This table holds calculated volume per atom, density and band gap for 8 crystals of space group I4/m that contain tellurium. The method was PBE, run in VASP 6.6.1. Unlike the other values, the mean atomic mass is simply worked out from the formula. With PBE, calculated band gaps tend to fall below measured values.

```
crystal    mean atomic mass (u)  volume per atom (Å³)  density (g/cm³)  band gap (eV)
Hf5Te4                      156                24.307            10.65          0.000
Tl2Te5                      150                37.725             6.58          0.219
Ti5Te4                       83                21.656             6.39          0.000
WTeO6                        51                13.500             6.26          0.988
Sr2CuTeO6                    46                13.096             5.86          0.436
Ba2CaTeO6                    54                15.300             5.84          3.080
Ga2Te5                      111                33.420             5.52          0.948
MoTeO6                       40                13.431             4.94          0.614
```

For the 4 crystals that contain oxygen, the band gap averages 1.280 eV. For all the others it averages 0.292 eV. Here band gap and density mostly move in opposite directions. A larger band gap usually comes with a lower density. WTeO6 and MoTeO6 break the pattern. With 0.988 eV against 0.614 eV, WTeO6 has the larger band gap. Its density of 6.26 g/cm³ is higher than the 4.94 g/cm³ of MoTeO6.